## Data brief: band gaps of crystals that contain oxygen

Below are band gaps of 7 crystals that contain oxygen. None of the values is measured. They were computed in the unnamed plane-wave code with r2SCAN+SOC. Before these calculations, each structure was relaxed with PBEsol. Mean atomic mass comes from the chemical formula, not from the calculations.

```
crystal,band gap (eV),mean atomic mass (u)
SrNiTeO (Cmcm),0.00,72.5
CdHgO2 (P4/mmm),0.00,86.2
ZnSnO3 (R-3),2.14,46.4
ZnGeO3 (R-3),3.11,37.2
HfO2 (P2_1/c),4.58,70.2
ZrHfO4 (I-4m2),4.66,55.6
ZnSiO3 (R-3),4.71,28.3
```

The mean atomic mass and the band gap tend to move in opposite directions. Crystals with a higher mean atomic mass mostly have a smaller band gap. Not every pair fits. For HfO2, the mean atomic mass is 70.2 u, higher than the 46.4 u of ZnSnO3. Its band gap of 4.58 eV is larger than the 2.14 eV of ZnSnO3. One element steps down its group in the series ZnSiO3 4.71 eV, ZnGeO3 3.11 eV, ZnSnO3 2.14 eV. Each step lowers the band gap.